We calculated the bulk modulus and shear modulus of 11 crystals that contain silicon with PET-OMat-S, using UPET. The results are shown in the table below.

| crystal | structure | bulk modulus (GPa) | shear modulus (GPa) |
|---|---|---|---|
| SiO2 | I4_1/amd | 225.7 | 154 |
| HfMn3Fe3Si4Ge2 | P1 | 154.9 | 100 |
| VSiGe | P4/nmm | 143.5 | 97 |
| Zr2HfTi4TaSi8 | Cm | 148.1 | 92 |
| ZrHfTi2Si4Ge4 | P2 | 118.4 | 82 |
| Co3PdSi3Ge | R3 | 181.4 | 72 |
| SiGe | I2_12_12_1 | 71.8 | 52 |
| YAl2SiGe | P3m1 | 70.9 | 40 |
| Mn2Ir2SiSn | Pmn2_1 | 106.6 | 37 |
| MgSiAs2 | I-42d | 57.5 | 29 |
| GaCuSi | P-43m | 84.7 | 8 |

Of all the crystals in the table, SiO2 has the highest bulk modulus, at 225.7 GPa, and MgSiAs2 has the lowest bulk modulus, at 57.5 GPa. Comparing any two crystals in the table, the one with the higher shear modulus will usually have the higher bulk modulus too. This is a general pattern rather than a rule without exceptions. We can see an exception when we compare VSiGe with Co3PdSi3Ge. VSiGe has the higher shear modulus (97 GPa against 72 GPa), and yet its bulk modulus of 143.5 GPa is lower than the 181.4 GPa of Co3PdSi3Ge.